Each row is one of 8 single layers. The columns give the density of states near the Fermi level and energy above the bulk. These are calculated values, obtained with PBE+D3(BJ) in GPAW.

| crystal | DOS within 0.2 eV of the Fermi level (states/eV per atom) | energy above the bulk (J/m²) |
|---|---|---|
| Ti2Sn2SeS7 | 0.2 | 0.395 |
| TiCl3 | 0.7 | 0.233 |
| TaGaTe4 | 0.4 | 0.529 |
| Ta4SeS | 0.6 | 1.130 |
| ReWTe2S2 | 0.4 | 0.539 |
| W3MoTe7S | 0.3 | 0.573 |
| VMo2Se2S4 | 0.5 | 0.614 |
| MoTe2 | 0.3 | 0.585 |

In this table, the density of states near the Fermi level says little about the energy above the bulk. 4 crystals in the table contain tellurium. Their mean density of states near the Fermi level is 0.3 states/eV per atom, against 0.5 states/eV per atom for the rest.